**Films with (010) faces and their surface energy and mean nearest-neighbour distance**

What we had here were 14 films with (010) faces, and for each of them we calculated the surface energy and mean nearest-neighbour distance with PET-OMAD-S+D3(BJ), using UPET.

```
crystal          crystal structure    film  surface energy (J/m²)  mean nearest-neighbour distance (Å)
HfSiO4(010)                   Cmmm   9.7 Å                   1.96                                1.845
Ga3InN4(010)                    Cm   4.9 Å                   2.04                                1.904
MgZn3O4(010)                    Cm   8.2 Å                   1.48                                1.913
InAlN2(010)                 Pna2_1  10.0 Å                   2.26                                1.913
ZrO2(010)                   P2_1/c  10.5 Å                   3.03                                2.028
Lu2Sc3N5(010)                 Immm   6.9 Å                   1.84                                2.219
YSc2In2N5(010)                Imm2   7.0 Å                   1.55                                2.244
YIn2N3(010)                   Immm   4.8 Å                   1.34                                2.301
Zn5TeSeS3(010)                Imm2   5.9 Å                   0.71                                2.321
Al5InP6(010)                    Cm  11.7 Å                   1.28                                2.345
MgZnCd2S4(010)                  Cm   6.0 Å                   0.69                                2.357
Al3SbAsP(010)                   Cm   4.1 Å                   0.89                                2.380
Al4SbAs3(010)                   Cm  10.4 Å                   0.97                                2.452
Al3In2As4P(010)               Imm2   6.2 Å                   1.00                                2.464
```

Al3In2As4P(010) stood out with the largest mean nearest-neighbour distance of the set, 2.464 Å, and HfSiO4(010) with the smallest mean nearest-neighbour distance, 1.845 Å. Crystals whose mean nearest-neighbour distance was larger usually had a surface energy that was lower, with some exceptions. One exception was ZrO2(010) against HfSiO4(010). ZrO2(010) had the larger mean nearest-neighbour distance (2.028 Å against 1.845 Å), yet its surface energy was higher, 3.03 J/m² against 1.96 J/m². Al3In2As4P(010) and Zn5TeSeS3(010) broke the pattern too: Al3In2As4P(010) had the larger mean nearest-neighbour distance, 2.464 Å against 2.321 Å, yet its surface energy was higher, 1.00 J/m² against 0.71 J/m².